### Crystals that contain chlorine: density, band gap and volume per atom

The table lists the density, band gap and volume per atom of 11 crystals that contain chlorine, calculated with optB88-vdW in VASP. We obtain the mean atomic mass from the formula, not from the calculations.

```
crystal   structure  density (g/cm³)  band gap (eV)  mean atomic mass (u)  volume per atom (Å³)
LiCl      rock salt             2.12          6.475                    21                  16.6
NaLi3Cl4      Pm-3m             2.12          5.974                    23                  18.2
NaLiCl2      P4/mmm             2.14          5.628                    25                  19.5
Sn2NCl         R-3m             5.69          0.000                    72                  20.9
Cu4ICl3       P-43m             4.68          0.632                    61                  21.6
NaCl      rock salt             2.22          5.193                    29                  21.8
Pb2NCl         R-3m             8.44          0.000                   116                  22.8
InAuBrCl       Amm2             6.95          0.000                   107                  25.5
InCuBrCl       Amm2             4.77          0.451                    73                  25.6
CdPbCl4      P4/mmm             4.94          1.955                    77                  25.9
Cd2PCl         P3m1             4.26          0.000                    73                  28.4
```

Cd2PCl has the largest volume per atom in the table, 28.4 Å³, and LiCl the smallest, 16.6 Å³. A higher mean atomic mass tends to go with a larger volume per atom.

Pb2NCl breaks the pattern relative to Cd2PCl. Its mean atomic mass is higher (116 u against 73 u), and still its volume per atom is smaller (22.8 Å³ against 28.4 Å³). We split the table: the 3 crystals that contain lithium average 18.1 Å³ in volume per atom, the others 24.1 Å³.